Here we turn to 9 crystals of space group Imma. Their density of states near the Fermi level and lattice parameter c, as listed in the table, come from calculations with PBEsol performed in SIESTA.

| crystal | DOS within 0.2 eV of the Fermi level (states/eV per atom) | c (Å) |
|---|---|---|
| AlCuAg | 0.25 | 7.072 |
| LiCuAu | 0.28 | 7.162 |
| LiCuAg | 0.30 | 7.185 |
| LiCuPd | 0.32 | 6.975 |
| AlCuPt | 0.38 | 6.572 |
| WMoN | 0.51 | 8.155 |
| TaVRe | 0.88 | 7.121 |
| VRu | 0.90 | 8.526 |
| AlCuRu | 0.94 | 6.645 |

The highest density of states near the Fermi level in the table, 0.94 states/eV per atom, belongs to AlCuRu, whereas AlCuAg has the lowest, 0.25 states/eV per atom. The density of states near the Fermi level gives little indication of the lattice parameter c here. Of the crystals listed, 6 contain copper. Their mean density of states near the Fermi level is 0.41 states/eV per atom, against 0.76 states/eV per atom for the remainder.